Here we list 7 crystals that contain gallium together with their formation energy, maximum zone-centre phonon frequency without LO shift and density of states near the Fermi level. The values are results of AM05 calculations that we run in SIESTA 5.4.2.

| crystal | structure | formation energy (eV/atom) | max. phonon at Γ, no LO shift (cm⁻¹) | DOS within 0.2 eV of the Fermi level (states/eV per atom) |
|---|---|---|---|---|
| Ga2SeO2 | I4/mmm | -0.9655 | 642.67 | 0.2 |
| GaCuBTe4 | I-4 | 0.0458 | 549.68 | 0.4 |
| GaCu3N | Pm-3m | 0.2345 | 530.56 | 0.4 |
| GaCd3N | Pm-3m | 0.4199 | 377.57 | 0.6 |
| GaCu6Sb | Pmm2 | -0.0060 | 243.34 | 0.3 |
| ZnGa4 | P4/nbm | 0.0200 | 212.47 | 0.3 |
| Ga4Pb | P4/nbm | 0.0709 | 172.93 | 0.4 |

For formation energy, the values run between -0.9655 eV/atom for Ga2SeO2 and 0.4199 eV/atom for GaCd3N. Crystals with a higher density of states near the Fermi level mostly have a higher formation energy as well.